Calculated band gap, ionisation energy and electron affinity for films that contain boron

Below are band gap, ionisation energy and electron affinity of 7 films that contain boron. All values were calculated with HSE06@PBE in GPAW. All structures had been relaxed with PBEsol before these calculations.

| crystal | crystal structure | film | band gap (eV) | ionisation energy (eV) | electron affinity (eV) |
|---|---|---|---|---|---|
| RbBSe3(010) | P2_1/c | 12.3 Å | 2.628 | 4.374 | 1.746 |
| GaBN2(11-20) | R3m | 5.8 Å | 3.283 | 6.173 | 2.891 |
| AlBN2(010) | Cm | 4.0 Å | 2.470 | 5.681 | 3.211 |
| GaBSbAs(11-20) | R3m | 7.7 Å | 1.158 | 5.123 | 3.964 |
| B2SbAs(11-20) | R3m | 8.9 Å | 0.950 | 5.137 | 4.188 |
| BAs(110) | zinc blende | 10.1 Å | 1.147 | 5.494 | 4.347 |
| GaBSO2(010) | Ima2 | 9.0 Å | 2.178 | 7.037 | 4.859 |

A larger electron affinity generally goes with a smaller band gap here, though not in every case. GaBSO2(010) and B2SbAs(11-20) go against this: GaBSO2(010) has the larger electron affinity (4.859 eV against 4.188 eV) but the larger band gap (2.178 eV against 0.950 eV).